The effective electron mass and band gap of 6 crystals that contain molybdenum were calculated with Quantum ESPRESSO at the rev-vdW-DF2 level and are collected in the table. The mean atomic mass is not a calculated result but follows from the formula.

```
crystal	structure	mean atomic mass (u)	electron mass (mₑ)	band gap (eV)
W3MoTe2Se6	Pmm2	114.71	0.646	0.8
Mo4Te7S	Cm	109.09	0.602	0.5
CdMoTeO6	P-42_1m	47.99	1.553	3.0
MoH3F3	R3m	22.28	2.583	2.3
W3MoSe7S	P3m1	102.69	0.519	0.8
WMoS4	Pmma	68.01	0.623	0.8
```

- Crystals with a higher mean atomic mass tend to have a smaller band gap.
- The tendency does not hold for W3MoTe2Se6 against Mo4Te7S: the mean atomic mass is higher for W3MoTe2Se6 (114.71 u against 109.09 u), whereas its band gap is larger (0.8 eV against 0.5 eV).
- The 3 crystals that contain sulfur have a mean band gap of 0.7 eV, against 2.0 eV for the rest.